### Crystals that contain boron: mean nearest-neighbour distance, density and formation energy

I calculated the mean nearest-neighbour distance, density and formation energy of 14 crystals that contain boron with PET-OMat-S, using UPET, and the table lists the results. I did not calculate the mean atomic mass: it follows from the formula alone. These calculations say nothing about whether each crystal can be made. Some of them exist only on paper.

| crystal | mean nearest-neighbour distance (Å) | mean atomic mass (u) | density (g/cm³) | formation energy (eV/atom) |
|---|---|---|---|---|
| In2B3Sb5 (R3m) | 2.440 | 87 | 6.0 | 0.39 |
| GaB2Sb3 (P3m1) | 2.356 | 76 | 5.8 | 0.36 |
| Ga2BSbAs2 (Cm) | 2.282 | 70 | 5.3 | 0.00 |
| Al3GaB2As6 (P31m) | 2.261 | 52 | 4.3 | −0.16 |
| In4B4As3PN4 (P3m1) | 1.840 | 51 | 5.6 | −0.09 |
| Cr3TlB4 (Pmmm) | 2.042 | 50 | 8.2 | −0.13 |
| B8Sb3As4N (P3m1) | 2.051 | 48 | 5.4 | 0.36 |
| RuBC (P-6m2) | 1.918 | 41 | 7.7 | 0.53 |
| CoNi2B3 (C2/m) | 1.944 | 35 | 7.3 | −0.27 |
| NiB (Pnma) | 1.953 | 35 | 7.2 | −0.22 |
| FeCoB2 (Pmc2_1) | 1.964 | 34 | 7.2 | −0.36 |
| NbMnB4 (Pmmm) | 1.938 | 32 | 6.1 | −0.44 |
| Sc2GaBN4 (P3m1) | 1.851 | 28 | 3.9 | −0.86 |
| Al2BP3 (I-4m2) | 2.215 | 26 | 2.5 | −0.34 |

I find the highest formation energy for RuBC and the lowest for Sc2GaBN4, at 0.53 eV/atom and −0.86 eV/atom respectively. A higher formation energy mostly goes with a higher mean atomic mass in this table. The mean atomic mass of RuBC is lower than that of Ga2BSbAs2 (41 u against 70 u), even though RuBC has the higher formation energy (0.53 eV/atom against 0.00 eV/atom). The 4 crystals that contain antimony have a mean formation energy of 0.28 eV/atom. The others average −0.23 eV/atom.